## Calculated volume per atom and formation energy of crystals that contain germanium

Calculated values of volume per atom and formation energy for 8 crystals that contain germanium are collected in the table. The calculations used PBEsol in VASP 6.6.1. The mean atomic mass needs no calculation of the crystal, since the formula fixes it.

| crystal | structure | mean atomic mass (u) | volume per atom (Å³) | formation energy (eV/atom) |
|---|---|---|---|---|
| ZrSi2GeO8 | P3 | 29.00 | 18.8 | −2.640 |
| SiGe3As4O2 | P1 | 57.77 | 20.7 | −0.457 |
| Ge4SeS3 | Cmmm | 58.21 | 19.6 | −0.257 |
| NiPdGe4 | R-3m | 75.94 | 16.5 | −0.232 |
| La2MnCoSiGe | Pmm2 | 82.07 | 19.6 | −0.588 |
| Ge3Sn2Te4Se | Cm | 104.47 | 27.6 | −0.182 |
| Ge3SnTe4 | Pm-3m | 105.88 | 27.1 | −0.113 |
| TaW3Si3Ge | Pmm2 | 111.17 | 15.0 | 0.021 |

With 0.021 eV/atom, TaW3Si3Ge has the highest formation energy in the table, while ZrSi2GeO8 has the lowest, −2.640 eV/atom. The mean atomic mass and the formation energy tend to rise together: a crystal whose mean atomic mass is higher usually has a higher formation energy. La2MnCoSiGe runs against this: its mean atomic mass is higher than that of Ge4SeS3 (82.07 u against 58.21 u), yet its formation energy, −0.588 eV/atom, is lower than the −0.257 eV/atom of Ge4SeS3.